Below are minimum direct gaps for 8 crystals that contain sodium. The values come from revPBE calculations run in GPAW. These calculations used structures already relaxed with r2SCAN. Unlike the other columns, the mean atomic mass needs no calculation. The formula fixes it.

```
crystal    structure  mean atomic mass (u)  minimum direct gap (eV)
NaNO3           R-3c                    17                    3.431
NaS            P-62m                    28                    1.752
NaS         P6_3/mmc                    28                    1.332
NaLaTi2O6     P4/mmm                    35                    2.245
NaLaZr2O6     P4/mmm                    44                    3.397
Cs2NaYCl6      Fm-3m                    59                    5.180
NaLaHf2O6     P4/mmm                    61                    3.747
NaAuTe4         P2/c                   122                    0.868
```

No clear link between mean atomic mass and minimum direct gap appears here. The minimum direct gap ranges from 0.868 eV for NaAuTe4 to 5.180 eV for Cs2NaYCl6. Only one element changes in the series NaLaTi2O6 2.245 eV, NaLaZr2O6 3.397 eV, NaLaHf2O6 3.747 eV. The minimum direct gap rises at every step down the group.